How crystals that contain cadmium compare in density, maximum zone-centre phonon frequency without LO shift and minimum optical phonon frequency

For 11 crystals that contain cadmium, we calculated the density, maximum zone-centre phonon frequency without LO shift and minimum optical phonon frequency. The calculations used MACE-MPA-0+D3(BJ) and were carried out in MACE. Unlike the other columns, the mean atomic mass is not a calculated value. It is read off the formula.

\begin{tabular}{lrrrrr}
\hline
crystal & structure & density (g/cm³) & max. phonon at Γ, no LO shift (cm⁻¹) & min. optical phonon at Γ (cm⁻¹) & mean atomic mass (u) \\
\hline
HgCdTe2 & Pmn2\_1 & 6.702 & 145.1 & 19 & 142.1 \\
Cd4HgTe5 & Imm2 & 6.087 & 152.4 & 21 & 128.8 \\
Cd3TeSe2 & P3m1 & 5.569 & 184.4 & 25 & 103.8 \\
Zn3Cd2HgSe6 & P3m1 & 5.864 & 224.5 & 18 & 91.3 \\
Cd2SeS & P3m1 & 5.149 & 254.8 & 33 & 84.0 \\
MgZnCd2Te4 & P3m1 & 5.183 & 263.8 & 20 & 103.1 \\
CdHgS2 & P3m1 & 6.090 & 283.8 & 27 & 94.3 \\
CdAg2SiTe4 & I-42m & 5.793 & 326.2 & 28 & 108.3 \\
Zn3CdO4 & P-43m & 5.884 & 501.7 & 92 & 46.6 \\
MgCdSn2O4 & Pm & 5.595 & 563.5 & 69 & 54.8 \\
Al2CdSnO6 & P-3m1 & 5.434 & 803.4 & 64 & 38.1 \\
\hline
\end{tabular}

Crystals with a higher minimum optical phonon frequency tend to have a higher maximum zone-centre phonon frequency without LO shift as well. Cd4HgTe5 and Zn3Cd2HgSe6 go against this tendency. Cd4HgTe5 has the higher minimum optical phonon frequency, 21 cm⁻¹ against 18 cm⁻¹. Yet its maximum zone-centre phonon frequency without LO shift is lower, 152.4 cm⁻¹ against 224.5 cm⁻¹. The tendency also breaks down for Cd3TeSe2 and MgZnCd2Te4. With 25 cm⁻¹, Cd3TeSe2 has a higher minimum optical phonon frequency than MgZnCd2Te4, which has 20 cm⁻¹. Even so, the maximum zone-centre phonon frequency without LO shift of Cd3TeSe2 is lower, at 184.4 cm⁻¹ versus 263.8 cm⁻¹. At the top of the minimum optical phonon frequency scale sits Zn3CdO4, with 92 cm⁻¹. At the bottom sits Zn3Cd2HgSe6, with 18 cm⁻¹. Crystals that contain oxygen number 3 here. They have a mean minimum optical phonon frequency of 75 cm⁻¹, while the others have one of 24 cm⁻¹.